## Sheets that contain molybdenum: energy above the bulk, minimum direct gap, effective hole mass and mean nearest-neighbour distance

The table below gives calculated values of the energy above the bulk, minimum direct gap, effective hole mass and mean nearest-neighbour distance for 7 sheets that contain molybdenum. All calculations used PBE+D3(BJ) as implemented in GPAW.

```
crystal            form  energy above the bulk (J/m²)  minimum direct gap (eV)  hole mass (mₑ)  mean nearest-neighbour distance (Å)
Mo2TeSe2S      2 layers                           0.5                     1.31           1.439                                 2.49
WMoS4      single layer                           0.5                     1.78           0.501                                 2.41
Mo2SeS3    single layer                           0.5                     1.69           0.621                                 2.42
Mo2Se3S    single layer                           0.5                     1.56           0.662                                 2.46
W2MoSe2S4  single layer                           0.6                     1.73           0.515                                 2.43
Mo4Se5S3       2 layers                           0.6                     1.45           1.210                                 2.45
WMoSe3S        2 layers                           0.6                     1.29           1.229                                 2.47
```

Of all entries, Mo2TeSe2S has the largest mean nearest-neighbour distance (2.49 Å) and WMoS4 the smallest (2.41 Å). Crystals with a larger mean nearest-neighbour distance tend to have a larger effective hole mass as well. One departure from this trend involves Mo2Se3S and Mo4Se5S3: although the mean nearest-neighbour distance of Mo2Se3S is larger (2.46 Å versus 2.45 Å), its effective hole mass, 0.662 mₑ, is smaller than that of Mo4Se5S3, 1.210 mₑ.